### Calculated change in volume per atom and distance to the site's neighbours for germanium-doped crystals

The values in the table are computed ones: the change in volume per atom and distance to the site's neighbours of 11 germanium-doped crystals, from PBE runs in VASP.

\begin{tabular}{lrrrr}
\hline
crystal & crystal structure & defect & change in volume (\%) & mean distance to neighbours (Å) \\
\hline
Cu2Sb & P4/nmm & Ge-doped, cell of 24 atoms & -1.719 & 2.690 \\
Cs2SnI6 & Fm-3m & Ge-doped, cell of 36 atoms & -1.151 & 2.793 \\
ScNiSb & half-Heusler & Ge-doped, cell of 24 atoms & -1.145 & 2.605 \\
Sr2AsH & P4/mmm & Ge-doped, −1\% biaxial strain in the (001) plane, cell of 32 atoms & -0.825 & 3.250 \\
InAg3 & Cu3Au type & Ge-doped, cell of 32 atoms & -0.319 & 2.968 \\
Al2Ga4SbAs5 & P3m1 & Ge-doped, cell of 36 atoms & -0.164 & 2.461 \\
Al3GaSb2As2 & Fmm2 & Ge-doped, cell of 32 atoms & 0.695 & 2.652 \\
In4SbP3 & P-43m & Ge-doped, cell of 32 atoms & 0.699 & 2.655 \\
Ga2In3As2P3 & Cm & Ge-doped, cell of 30 atoms & 0.800 & 2.563 \\
NiCu2 & fluorite & Ge-doped, cell of 24 atoms & 0.891 & 2.325 \\
AlCuO2 & R-3m & Ge-doped, cell of 28 atoms & 2.501 & 1.958 \\
\hline
\end{tabular}

A smaller change in volume per atom is usually found in the crystals with a larger distance to the site's neighbours, although not in every case. The tendency does not hold for Ge-doped Sr2AsH and Ge-doped Cu2Sb. The distance to the site's neighbours of Ge-doped Sr2AsH is larger, 3.250 Å compared with 2.690 Å, but its change in volume per atom, -0.825 %, is larger than that of Ge-doped Cu2Sb, -1.719 %. Sorted from the largest change in volume per atom to the smallest change in volume per atom, the list starts with Ge-doped AlCuO2 at 2.501 % and ends with Ge-doped Cu2Sb at -1.719 %.